# Films that contain germanium, calculated ionisation energy, minimum direct gap and electron affinity

Each row gives the ionisation energy, minimum direct gap and electron affinity of one of 7 films that contain germanium, as calculated with PBE in ABINIT.

| crystal | crystal structure | film | ionisation energy (eV) | minimum direct gap (eV) | electron affinity (eV) |
|---|---|---|---|---|---|
| Sc2GeTe3Se(010) | Imm2 | 8.8 Å | 4.6 | 0.78 | 4.1 |
| Si2GeO6(001) | – | 8 Å, Ge at the surface | 6.3 | 1.14 | 5.2 |
| SiGe(110) | zinc blende | 7.9 Å, H-capped | 4.6 | 1.27 | 3.4 |
| Si2Ge(100) | I-4m2 | 5.9 Å, H-capped | 4.8 | 1.49 | 3.3 |
| Si2GeSn(11-20) | R3m | 4.1 Å, H-capped | 5.0 | 1.98 | 3.1 |
| SiGeO4(100) | Cmmm | 9.2 Å | 7.8 | 2.35 | 5.4 |
| TiGe2O6(001) | C2 | 17.6 Å | 8.1 | 3.92 | 4.2 |

As a rule, a larger minimum direct gap goes with a higher ionisation energy, though not in every case. Compare Si2Ge(100) with Si2GeO6(001): minimum direct gap 1.49 eV against 1.14 eV, ionisation energy 4.8 eV against 6.3 eV. The minimum direct gap of Si2Ge(100) is larger, yet its ionisation energy is lower. Averaged over the 3 crystals that contain oxygen, the minimum direct gap is 2.47 eV. For the remaining crystals it is 1.38 eV.